## Mean nearest-neighbour distance and surface energy across a set of films that contain silver

The table summarizes r2SCAN results from the unnamed code for the mean nearest-neighbour distance and surface energy of 13 films that contain silver.

```
crystal          crystal structure    film  mean nearest-neighbour distance (Å)  surface energy (J/m²)
CoAgO2(11-20)                 R-3m   7.1 Å                                 1.91                   1.70
InAgSe2(110)                 I-42d   8.8 Å                                 2.57                   0.35
InAgS2(010)                 Pna2_1   8.2 Å                                 2.44                   0.42
KAgSb2S4(100)                   C2   6.8 Å                                 2.53                   0.12
GaAg2BS4(100)                  I-4  11.0 Å                                 2.12                   0.73
AlAgO2(10-10)             P6_3/mmc  10.0 Å                                 1.93                   1.04
MgAg2GeTe4(100)              I-42m  12.7 Å                                 2.65                   0.43
Ag2GeTeS2(100)                Imm2   8.3 Å                                 2.35                   0.28
Ag2HgGeSe4(100)              I-42m  11.8 Å                                 2.45                   0.39
AgPd3(100)                  I4/mmm   7.8 Å                                 2.74                   1.55
Cu2AgSn(001)                  Cmcm   6.6 Å                                 2.68                   0.94
In2Ag(100)                  I4/mcm  10.2 Å                                 2.85                   0.66
Ag2SiSe3(010)               Cmc2_1  10.8 Å                                 2.36                   0.21
```

Knowing the surface energy of a crystal here tells us little about its mean nearest-neighbour distance. At one end of the range sits CoAgO2(11-20), with a surface energy of 1.70 J/m². At the other end is KAgSb2S4(100), with 0.12 J/m². Taken as a group, the 3 crystals that contain selenium show a mean surface energy of 0.32 J/m². For the remaining crystals the mean is 0.79 J/m².